# Calculated shear modulus, density and transverse speed of sound of crystals that contain sulfur

The table lists the shear modulus, density and transverse speed of sound of 9 crystals that contain sulfur, calculated with PBEsol in VASP 6.6.1.

| crystal | structure | shear modulus (GPa) | density (g/cm³) | transverse speed of sound (km/s) |
|---|---|---|---|---|
| LuTlS2 | R-3m | 31.4 | 7.680 | 2.0 |
| AgAsS | Pnma | 13.7 | 5.239 | 1.6 |
| AlGa2Ag3S6 | P31m | 29.3 | 5.192 | 2.4 |
| Ga2CS | P3m1 | 56.3 | 4.807 | 3.4 |
| Mg2Zn4Te3S3 | Cm | 20.9 | 4.411 | 2.2 |
| AlInS3 | P6_3/mmc | 32.5 | 3.872 | 2.9 |
| NaCrS2 | P-3m1 | 38.5 | 3.301 | 3.4 |
| SrCaS2 | P4/mmm | 37.5 | 3.227 | 3.4 |
| BeS2 | Cccm | 14.8 | 1.963 | 2.7 |

Where the transverse speed of sound was higher, the shear modulus was usually higher too. Against this, BeS2 had a higher transverse speed of sound than LuTlS2 (2.7 km/s and 2.0 km/s), while its shear modulus was lower (14.8 GPa and 31.4 GPa).